Minimum direct gap, electron affinity and ionisation energy in sheets that contain selenium, calculated values

Below are 12 sheets that contain selenium. For each, the table gives minimum direct gap, electron affinity and ionisation energy as calculated with r2SCAN+D3(BJ) in GPAW 26.7.0.

```
crystal	form	minimum direct gap (eV)	electron affinity (eV)	ionisation energy (eV)
WMoTeSe3	2 layers	1.35	3.670	4.7
MoTeSe	4 layers	1.31	4.477	5.1
ZrSe3	2 layers	0.98	4.927	5.6
In6Te2Se3S	2 layers	1.46	4.298	5.7
GaSe	turned 180°, Se over Ga	2.14	3.632	5.7
ZrHf2TiSe8	2 layers	0.46	5.294	5.8
PtSeS	4 layers	1.04	5.256	5.8
ZrHf3Se8	2 layers	0.85	5.057	5.9
GeSnSe4	2 layers	0.63	5.723	6.0
Ga3In3Se4S2	single layer	2.23	4.121	6.2
HfSnSe2S2	single layer	1.29	6.164	6.5
Hf3SeS5	single layer	2.10	5.040	6.6
```

A larger electron affinity mostly goes with a smaller minimum direct gap in this table. Compare HfSnSe2S2 with ZrHf3Se8. HfSnSe2S2 has the larger electron affinity (6.164 eV against 5.057 eV), but its minimum direct gap is larger (1.29 eV against 0.85 eV). For WMoTeSe3 and GaSe, the electron affinity is close (3.670 eV, 3.632 eV). The minimum direct gap is 1.35 eV for WMoTeSe3 and 2.14 eV for GaSe.